The following table collects bulk modulus, formation energy and elastic constant C13 for 6 crystals that contain cobalt. These are calculated values, obtained with PET-OMat-S using UPET 0.3.1.

| crystal | bulk modulus (GPa) | formation energy (eV/atom) | C13 (GPa) |
|---|---|---|---|
| CoSnSb2 (R3m) | 48.40 | 0.2180 | 37 |
| FeCo3Ni3Pd (P4mm) | 182.94 | 0.0018 | 147 |
| Fe5Co6CuPt2 (P4mm) | 181.77 | −0.0439 | 169 |
| Mn2CoAuSb2 (R3m) | 95.50 | −0.0673 | 70 |
| Fe2CoPd5 (P4/mmm) | 145.80 | −0.0684 | 117 |
| VCoRuSi6 (P3m1) | 142.61 | −0.2675 | 105 |

The bulk modulus ranges from 48.40 GPa for CoSnSb2 to 182.94 GPa for FeCo3Ni3Pd. If we compare the bulk modulus with the elastic constant C13, we see a general tendency for a higher bulk modulus to come with a higher elastic constant C13. We should not read too much into this tendency. For FeCo3Ni3Pd the bulk modulus is 182.94 GPa and for Fe5Co6CuPt2 it is 181.77 GPa, so FeCo3Ni3Pd has the higher bulk modulus. Its elastic constant C13, however, is lower, at 147 GPa against 169 GPa. The mean bulk modulus is 170.17 GPa for the 3 crystals that contain iron, and 95.50 GPa for those that do not.